What you see in the table are the density of states near the Fermi level and Fermi velocity of 8 crystals that contain gallium, calculated with SCAN using VASP. Before any of this, the structures had already been relaxed with PBEsol. Unlike the other columns, the mean atomic mass is fixed by the formula alone.

\begin{tabular}{lrrrr}
\hline
crystal & structure & mean atomic mass (u) & DOS within 0.2 eV of the Fermi level (states/eV per atom) & mean Fermi velocity (×10⁵ m/s) \\
\hline
ErGa2 & P6/mmm & 102.2 & 0.8 & 3.66 \\
ScVGa2 & Pmmm & 58.8 & 0.6 & 3.27 \\
ScTaGa2 & Pmmm & 91.3 & 0.6 & 4.58 \\
ScNbGa2 & Pmmm & 69.3 & 0.5 & 4.48 \\
GaCdAgPt & F-43m & 121.3 & 0.3 & 10.85 \\
GaBSbP & Pmm2 & 58.3 & 0.3 & 8.27 \\
GaCdCu & Pmmm & 81.9 & 0.3 & 10.78 \\
GaTlSeO & Pmm2 & 92.3 & 0.2 & 9.67 \\
\hline
\end{tabular}

As a rough pattern, crystals with a higher Fermi velocity tend to have a lower density of states near the Fermi level, though not every pair follows it. One pair that breaks the pattern is GaCdAgPt and GaTlSeO. The Fermi velocity of GaCdAgPt is 10.85 ×10⁵ m/s and that of GaTlSeO is 9.67 ×10⁵ m/s, yet the density of states near the Fermi level of GaCdAgPt, 0.3 states/eV per atom, is higher than the 0.2 states/eV per atom of GaTlSeO. If you scan the Fermi velocity column, the top value belongs to GaCdAgPt with 10.85 ×10⁵ m/s and the bottom value to ScVGa2 with 3.27 ×10⁵ m/s.